**Net spin moment per atom and degree of spin polarisation near the Fermi level of crystals of four elements**

What follows is a table of net spin moment per atom and degree of spin polarisation near the Fermi level for 14 crystals of four elements, computed with RPBE in GPAW. Before these runs, all structures were relaxed with PBE. Keep in mind that the mean atomic mass is simply worked out from the formula.

```
crystal	mean atomic mass (u)	net moment per atom (μB)	degree of spin polarisation (%)
Fe2Co4SiPb (R-3m)	72.8	1.2	26.61
MnCoPd3Pt3 (P-4m2)	127.3	1.0	23.47
CoPbSO (Cmcm)	78.5	0.7	94.53
BaCoSO (Cmcm)	61.1	0.7	92.40
Ba2TaFeO6 (P4/mmm)	60.7	0.4	59.74
Ce2AlCo2As (P4mm)	83.3	0.4	74.91
La2AlFeO6 (P4/mmm)	45.7	0.4	25.03
CsKFe4As4 (Cmmm)	69.5	0.3	66.87
CrMoCN (R3m)	43.5	0.3	12.13
Sr2TiCrO6 (P4/mmm)	37.1	0.2	99.99
Ba2TaRuO6 (P4/mmm)	65.3	0.1	38.56
K2NiAgF6 (Fm-3m)	35.9	0.1	99.49
La2CoNiS6 (R-3)	58.8	0.1	10.11
Hf2CoNi3Si4 (C222)	70.4	0.1	4.18
```

Sr2TiCrO6 has the highest degree of spin polarisation near the Fermi level here (99.99 %), and Hf2CoNi3Si4 the lowest (4.18 %). There's no obvious connection between degree of spin polarisation near the Fermi level and mean atomic mass in these numbers.